Table of mean nearest-neighbour distance, band gap and minimum optical phonon frequency: crystals that contain oxygen

The mean nearest-neighbour distance, band gap and minimum optical phonon frequency of 11 crystals that contain oxygen were computed in SIESTA 5.4.2 at the vdW-DF-cx level and are listed here.

```json
[
  {"crystal": "Ba2Br2O", "structure": "Ibam", "mean nearest-neighbour distance (Å)": 2.83, "band gap (eV)": 3.455, "min. optical phonon at Γ (cm⁻¹)": 58.5},
  {"crystal": "LaYO3", "structure": "P3m1", "mean nearest-neighbour distance (Å)": 2.32, "band gap (eV)": 3.978, "min. optical phonon at Γ (cm⁻¹)": 123.0},
  {"crystal": "NbBiO4", "structure": "Cmmm", "mean nearest-neighbour distance (Å)": 2.05, "band gap (eV)": 1.458, "min. optical phonon at Γ (cm⁻¹)": -163.4},
  {"crystal": "ZnFeO2", "structure": "P-6m2", "mean nearest-neighbour distance (Å)": 2.00, "band gap (eV)": 0.000, "min. optical phonon at Γ (cm⁻¹)": 132.2},
  {"crystal": "InCuO2", "structure": "P6_3/mmc", "mean nearest-neighbour distance (Å)": 1.93, "band gap (eV)": 0.230, "min. optical phonon at Γ (cm⁻¹)": 35.6},
  {"crystal": "NbAlO4", "structure": "P2_12_12", "mean nearest-neighbour distance (Å)": 1.93, "band gap (eV)": 2.133, "min. optical phonon at Γ (cm⁻¹)": 141.4},
  {"crystal": "WO3", "structure": "P6/mmm", "mean nearest-neighbour distance (Å)": 1.91, "band gap (eV)": 0.477, "min. optical phonon at Γ (cm⁻¹)": -272.8},
  {"crystal": "WO3", "structure": "ReO3 type", "mean nearest-neighbour distance (Å)": 1.91, "band gap (eV)": 0.441, "min. optical phonon at Γ (cm⁻¹)": -255.7},
  {"crystal": "GaCuO2", "structure": "R-3m", "mean nearest-neighbour distance (Å)": 1.90, "band gap (eV)": 0.832, "min. optical phonon at Γ (cm⁻¹)": 106.7},
  {"crystal": "CoO2", "structure": "CdI2 type", "mean nearest-neighbour distance (Å)": 1.87, "band gap (eV)": 0.000, "min. optical phonon at Γ (cm⁻¹)": 457.7},
  {"crystal": "HfSiO4", "structure": "I4_1/amd", "mean nearest-neighbour distance (Å)": 1.72, "band gap (eV)": 5.258, "min. optical phonon at Γ (cm⁻¹)": 114.5}
]
```

The minimum optical phonon frequency and the mean nearest-neighbour distance vary here without an evident connection. CoO2 has the highest minimum optical phonon frequency, 457.7 cm⁻¹, while WO3 (P6/mmm) has the lowest, −272.8 cm⁻¹.

Phonon frequencies below zero in this table are imaginary frequencies and mark the structure as unstable in this form.